### Density of states near the Fermi level, degree of spin polarisation near the Fermi level and maximum atomic spin moment computed for crystals that contain molybdenum

Values of density of states near the Fermi level, degree of spin polarisation near the Fermi level and maximum atomic spin moment for 9 crystals that contain molybdenum follow. They were calculated with r2SCAN in VASP 6.6.1. Geometries come from a prior relaxation with PBE.

```
crystal	DOS within 0.2 eV of the Fermi level (states/eV per atom)	degree of spin polarisation (%)	max. spin moment of an atom (μB)
Cr2MoPb6 (C222)	0.736	23.93	4.10
MnMoB2 (I4_1md)	0.384	9.63	2.74
Fe3Mo3GeSn (Pm)	0.554	1.19	2.67
AlFe3Mo3Ge (Pm)	0.532	9.63	2.63
FeMo2 (Fmmm)	0.625	19.15	2.62
Nb3CoAgMo3 (R3)	0.950	16.14	1.65
NiMoSi (half-Heusler)	0.427	37.37	1.42
Co6WMo (P-6m2)	0.638	21.40	0.81
Ti2Mo2CN3 (P3m1)	0.396	31.44	0.61
```

Here the density of states near the Fermi level says little about the maximum atomic spin moment. The density of states near the Fermi level is highest for Nb3CoAgMo3 (0.950 states/eV per atom) and lowest for MnMoB2 (0.384 states/eV per atom).